## The maximum atomic spin moment and gap between filled and empty levels of point defects in crystals that contain oxygen

Below you will find 8 point defects in crystals that contain oxygen, each with its maximum atomic spin moment and gap between filled and empty levels. These numbers were calculated, not measured: the method is HSE03, and the program is VASP. A different method, r2SCAN, was used earlier to relax the crystal structures.

```
crystal,crystal structure,defect,max. spin moment of an atom (μB),gap between filled and empty levels (eV)
Sr2MnO4,I4/mmm,"Mn-on-Sr antisite, cell of 28 atoms",4.5,1.09
HfO2,Pca2_1,"Hf vacancy, cell of 23 atoms",0.8,0.81
TiNbSbO6,P-1,4.17% N,0.6,2.01
Mg3Ti2O7,Cmc2_1,12.5% V,1.0,2.68
Na2WO4,spinel,"Nb-doped, cell of 28 atoms",0.2,0.30
WO3,ReO3 type,"H interstitial, cell of 33 atoms",0.4,0.68
InCuO2,R-3m,"Cu-on-In antisite, cell of 28 atoms",0.9,0.61
Na2MoO4,spinel,"Nb-doped, cell of 56 atoms",0.2,0.59
```

The largest gap between filled and empty levels belongs to Mg3Ti2O7 with 12.5% V (2.68 eV), and the smallest to Nb-doped Na2WO4 (0.30 eV). Crystals with a larger gap between filled and empty levels mostly have a larger maximum atomic spin moment as well. The trend is not followed by TiNbSbO6 with 4.17% N and the Cu-on-In antisite in InCuO2. The gap between filled and empty levels of TiNbSbO6 with 4.17% N is larger (2.01 eV, against 0.61 eV for the Cu-on-In antisite in InCuO2), while the maximum atomic spin moment of TiNbSbO6 with 4.17% N, at 0.6 μB, is smaller than the 0.9 μB of the Cu-on-In antisite in InCuO2.